### Mean nearest-neighbour distance, energy above the bulk and band gap for a set of sheets that contain magnesium

The table below lists the mean nearest-neighbour distance, energy above the bulk and band gap of 8 sheets that contain magnesium. I calculate all values with PBE+D3(BJ) in the unnamed code.

```
crystal           form  mean nearest-neighbour distance (Å)  energy above the bulk (J/m²)  band gap (eV)
MgCl2         4 layers                               2.5051                         0.205           5.70
MgCdCl4       2 layers                               2.5434                         0.199           4.10
MgCdI4        2 layers                               2.9379                         0.225           2.30
MgSn2O3   single layer                               2.1168                         0.356           2.15
MgSn5O6       2 layers                               2.1312                         0.517           1.57
MgSbSe3   single layer                               2.5630                         0.357           1.05
MgSn3O4   single layer                               2.1061                         0.740           0.36
MgTiP2S6      2 layers                               2.1580                         0.359           0.00
```

The band gap ranges from 0.00 eV for MgTiP2S6 up to 5.70 eV for MgCl2. I see a tendency for the energy above the bulk to be lower in crystals whose band gap is larger. MgCl2 and MgCdCl4 go against this: MgCl2 has the larger band gap (5.70 eV against 4.10 eV), yet its energy above the bulk is higher, 0.205 J/m² against 0.199 J/m².